## Crystals of three elements: calculated minimum direct gaps

For 10 crystals of three elements, the minimum direct gaps were calculated with BLYP in VASP. The values are collected in the following table. All calculations start from structures relaxed beforehand with PBEsol. The mean atomic mass requires no calculation, since it is determined by the formula alone.

| crystal | structure | minimum direct gap (eV) | mean atomic mass (u) |
|---|---|---|---|
| Li2NiO2 | Immm | 1.2 | 21 |
| BiVO4 | I4_1/a | 2.2 | 54 |
| K2PtH4 | I4/mmm | 2.8 | 40 |
| CsAs4F13 | I-4 | 5.6 | 38 |
| ScPdSb | half-Heusler | 1.2 | 91 |
| MgSeO4 | Cmcm | 3.3 | 28 |
| Sc3AlO6 | R3 | 4.5 | 26 |
| MgZn3O4 | Amm2 | 1.5 | 36 |
| K5BrCl4 | R-3m | 4.7 | 42 |
| KNbO3 | R3m | 3.2 | 36 |

Within this set, the mean atomic mass does not follow the minimum direct gap in any clear way.